Using MACE, the Debye temperature, longitudinal speed of sound and mean nearest-neighbour distance of 17 crystals of space group P1 were calculated with MACE-MPA-0. The results are set out in the table below.

| crystal | elastic Debye temperature (K) | longitudinal speed of sound (km/s) | mean nearest-neighbour distance (Å) |
|---|---|---|---|
| AlCd2AgTe4 | 149.11 | 3.056 | 2.72 |
| La8Se7SO4 | 250.97 | 4.160 | 2.65 |
| Zr3HfTe2S2O4 | 293.10 | 4.824 | 2.30 |
| Si22SnC | 503.37 | 7.207 | 2.28 |
| Ga5SbAs2N2 | 281.78 | 4.180 | 2.17 |
| Na8TeSeO10 | 437.73 | 5.207 | 2.08 |
| Hf2NbWO8 | 395.34 | 5.317 | 2.06 |
| TaNb5O15 | 388.00 | 5.164 | 1.94 |
| Li4GeSn3N4O4 | 417.06 | 5.102 | 1.93 |
| Ba4SiGe3O12 | 294.77 | 4.186 | 1.91 |
| Al5InWO12 | 591.63 | 7.293 | 1.91 |
| ScAl4Ga2InO12 | 610.26 | 7.539 | 1.86 |
| BaSrCd2As4O14 | 313.32 | 4.352 | 1.85 |
| Ti3GeN4O2 | 397.73 | 5.579 | 1.84 |
| SiGe3N4O2 | 539.24 | 6.630 | 1.74 |
| SiGe2SnO8 | 305.50 | 4.016 | 1.73 |
| SiGeSnO6 | 314.96 | 3.916 | 1.71 |

Crystals with a higher Debye temperature mostly have a higher longitudinal speed of sound as well. The tendency has exceptions. One is SiGeSnO6, which has a higher Debye temperature than Zr3HfTe2S2O4 (314.96 K against 293.10 K) but a longitudinal speed of sound of 3.916 km/s, lower than the 4.824 km/s of Zr3HfTe2S2O4. The highest Debye temperature in the table belongs to ScAl4Ga2InO12, at 610.26 K, and the lowest to AlCd2AgTe4, at 149.11 K.